# Calculated mean nearest-neighbour distance and net spin moment per atom of crystals of space group C2/m

We calculated the mean nearest-neighbour distance and net spin moment per atom of 11 crystals of space group C2/m with PBEsol in VASP. The results are collected in the table below. Unlike the other columns, the mean atomic mass is fixed by the formula and needs no calculation.

```
crystal      mean nearest-neighbour distance (Å)  net moment per atom (μB)  mean atomic mass (u)
Mn3CoNi2Pt2                               2.5851                       1.6                  91.4
Mn2Cu3                                    2.5353                       1.3                  60.1
Fe5Pt2                                    2.5290                       2.0                  95.6
Li2FeSe3                                  2.4630                       0.3                  51.1
SrHfFe4Ge4                                2.4415                       0.7                  78.0
CaFeClO2                                  2.1698                       0.8                  32.7
Li3NbV3O8                                 2.0355                       0.1                  26.3
Hf3VO8                                    1.9887                       0.1                  59.5
In3WMo2O12                                1.9669                       0.1                  50.7
Fe2Sb2O7                                  1.9535                       0.7                  42.5
V3RuO8                                    1.8992                       0.0                  31.8
```

In general, the mean nearest-neighbour distance is larger where the net spin moment per atom is larger, although there are exceptions. Fe2Sb2O7 and Li3NbV3O8 do not follow this tendency. Fe2Sb2O7 has the larger net spin moment per atom (0.7 μB against 0.1 μB), but its mean nearest-neighbour distance is smaller (1.9535 Å against 2.0355 Å). Of all crystals in the table, Mn3CoNi2Pt2 has the largest mean nearest-neighbour distance and V3RuO8 the smallest.